The maximum shift of a host atom, defect formation energy and outward shift of the neighbours given here for 14 silicon vacancies are computed values. They come from PBE calculations carried out with GPAW 26.7.0.

```
crystal,crystal structure,defect,max. shift of a host atom (Å),defect formation energy (eV),mean outward shift of neighbours (Å)
Si5C,C2/m,"Si vacancy (site 4 of 5), cell of 23 atoms",1.61,2.2,-0.490
Si,Ia-3,"Si vacancy, cell of 31 atoms",1.13,1.9,-0.397
Si3Ge5,P3m1,"Si vacancy (site 2 of 3), cell of 31 atoms",0.51,2.1,-0.118
Si3Ge,R-3m,"Si vacancy (next to 4 Si), cell of 31 atoms",0.45,3.1,-0.097
Si7Sn5,P3m1,"Si vacancy (site 2 of 7), cell of 35 atoms",0.38,1.7,-0.351
Ti7NiSi8,Cm,"Si vacancy (site 6 of 6), cell of 31 atoms",0.28,2.1,-0.020
Si4Ge,C2/m,"Si vacancy (site 2 of 4), cell of 29 atoms",0.28,3.1,-0.196
Si5Ge3,C2/c,"Si vacancy (site 2 of 3), cell of 31 atoms",0.28,3.0,-0.166
MoSiC2,P3m1,"Si vacancy (site 1 of 2), cell of 31 atoms",0.23,5.7,0.226
Si9Sn,Cm,"Si vacancy (site 8 of 9), cell of 29 atoms",0.19,3.6,-0.127
W2MoSi6,C222,"Si vacancy (next to 3 Mo, 5 Si and 2 W), cell of 35 atoms",0.18,1.0,-0.058
RhSi,P2_13,"Si vacancy, cell of 31 atoms",0.12,1.8,0.045
HfSiSe,P4/nmm,"Si vacancy, cell of 23 atoms",0.06,2.3,-0.003
CoSi2,fluorite,"Si vacancy, cell of 23 atoms",0.01,2.4,-0.014
```

Of all crystals listed, the Si vacancy in MoSiC2 has the largest outward shift of the neighbours (0.226 Å). The Si vacancy in Si5C has the smallest outward shift of the neighbours (−0.490 Å). The maximum shift of a host atom generally decreases with increasing outward shift of the neighbours. This holds for most, though not necessarily all, of the crystals. An example against the trend is the Si vacancy in Si3Ge5. Its outward shift of the neighbours of −0.118 Å exceeds the −0.196 Å of the Si vacancy in Si4Ge. Its maximum shift of a host atom of 0.51 Å is nonetheless larger than that of the Si vacancy in Si4Ge, which is 0.28 Å.

The defects considered here carry no charge. Atoms removed or added are exchanged with the pure elements.